## Surface energy, band gap and density of states near the Fermi level of films with (11-20) faces

PBEsol calculations with VASP 6.6.1 were performed for 9 films with (11-20) faces, and the resulting surface energy, band gap and density of states near the Fermi level are given in the table.

```
crystal          crystal structure    film  surface energy (J/m²)  band gap (eV)  DOS within 0.2 eV of the Fermi level (states/eV per atom)
NbVC(11-20)                   P3m1   4.5 Å                    3.3            0.0                                                        0.9
LuZrHf2(11-20)               P-6m2   9.7 Å                    1.7            0.0                                                        1.1
LiTiO2(11-20)                 R-3m   8.6 Å                    1.7            0.0                                                        0.4
Ta2CS(11-20)                  R-3m  14.6 Å                    2.3            0.0                                                        0.4
Fe2AsI(11-20)                P-6m2   3.7 Å                    0.4            0.0                                                        1.1
HgGeSb2(11-20)                 R3m   6.7 Å                    0.3            0.0                                                        0.4
Ta2W2CN3(11-20)               P3m1   5.8 Å                    3.1            0.0                                                        0.5
HfTaN2(11-20)                P-6m2   6.0 Å                    2.7            0.0                                                        0.4
VN(11-20)                 wurtzite   7.4 Å                    1.7            0.0                                                        0.7
```

Within this table, the surface energy shows no systematic dependence on the density of states near the Fermi level. With 3.3 J/m², the surface energy of NbVC(11-20) is the highest in the set. The lowest surface energy, 0.3 J/m², is calculated for HgGeSb2(11-20).